In what follows, 8 crystals that contain oxygen are compared by their mean nearest-neighbour distance, density and band gap, all calculated with PBEsol in GPAW 26.7.0.

| crystal | structure | mean nearest-neighbour distance (Å) | density (g/cm³) | band gap (eV) |
|---|---|---|---|---|
| NaVZnO4 | Cmcm | 1.82 | 4.1 | 3.17 |
| SrTiO3 | I4/m | 1.94 | 4.4 | 2.92 |
| SnO2 | P2_13 | 1.93 | 3.9 | 2.18 |
| ZrTiSn2O6 | Pmm2 | 1.99 | 5.8 | 1.40 |
| MoO3 | ReO3 type | 1.89 | 4.4 | 0.00 |
| La2PtO4 | I4/mmm | 2.22 | 8.7 | 0.00 |
| Ba2SnPbO6 | P4/mmm | 2.25 | 7.8 | 0.00 |
| Ba2TaRuO6 | P4/mmm | 2.15 | 8.2 | 0.00 |

A larger band gap is, for the most part, accompanied by a lower density. One exception is ZrTiSn2O6: its band gap is larger than that of MoO3 (1.40 eV against 0.00 eV), yet its density, 5.8 g/cm³, is higher than that of MoO3, 4.4 g/cm³.